# Crystals of space group P4/mmm: mean nearest-neighbour distance and elastic constant C44

I calculated the mean nearest-neighbour distance and elastic constant C44 of 12 crystals of space group P4/mmm with PET-MAD-S 1.6 in UPET, and the results are in the table below.

```
crystal     mean nearest-neighbour distance (Å)  C44 (GPa)
In2BrF                                   3.0993        0.6
La2MgCdAg4                               3.1156        2.2
K2ClF                                    2.9655        8.9
HgGeTeS                                  2.8660       20.9
CdSnTeS                                  2.8842       21.0
CaPbF4                                   2.4278       25.1
Zr2TiAl                                  2.9969       64.2
Ti3Ru2W                                  2.6796       64.6
InPt6Sb                                  2.8508       64.8
ReWO6                                    1.8731       67.8
Y2Sc5GaN8                                2.2186      136.8
Y2Sc5InN8                                2.2814      137.1
```

The smallest mean nearest-neighbour distance belongs to ReWO6, at 1.8731 Å. The largest belongs to La2MgCdAg4, at 3.1156 Å. Crystals with a higher elastic constant C44 mostly have a smaller mean nearest-neighbour distance. Compare Zr2TiAl and HgGeTeS: the elastic constant C44 is higher for Zr2TiAl (64.2 GPa, against 20.9 GPa), but the mean nearest-neighbour distance is larger (2.9969 Å, against 2.8660 Å). The same happens with InPt6Sb and CaPbF4. Although InPt6Sb has a higher elastic constant C44 than CaPbF4 (64.8 GPa versus 25.1 GPa), it has a mean nearest-neighbour distance of 2.8508 Å, which is larger than the 2.4278 Å found for CaPbF4.